### Density, formation energy, minimum direct gap and volume per atom for a set of crystals of space group C2/m

For 8 crystals of space group C2/m, the density, formation energy, minimum direct gap and volume per atom were calculated with HSE06 using the unnamed code. The results are given below.

```
crystal,density (g/cm³),formation energy (eV/atom),minimum direct gap (eV),volume per atom (Å³)
Sc2O3,3.82,-3.6777,5.763,12.00
Sc2Ge2O7,4.21,-2.6735,6.402,12.45
SrW2O6,7.27,-2.3800,2.627,13.99
LaGa2Ag3O6,6.88,-1.5180,2.251,14.04
SrCa4O5,3.76,-2.9326,5.479,14.47
Sc2S3,2.90,-2.1175,2.322,21.32
Sc2Se3,4.47,-1.9018,1.774,24.30
Pb7Se2S5,7.67,-0.5761,0.831,27.36
```

In most cases, a higher formation energy goes with a smaller minimum direct gap. The tendency does not hold for Sc2Ge2O7 and Sc2O3. The formation energy of Sc2Ge2O7 is higher, −2.6735 eV/atom against −3.6777 eV/atom, but its minimum direct gap, 6.402 eV, is larger than that of Sc2O3, 5.763 eV.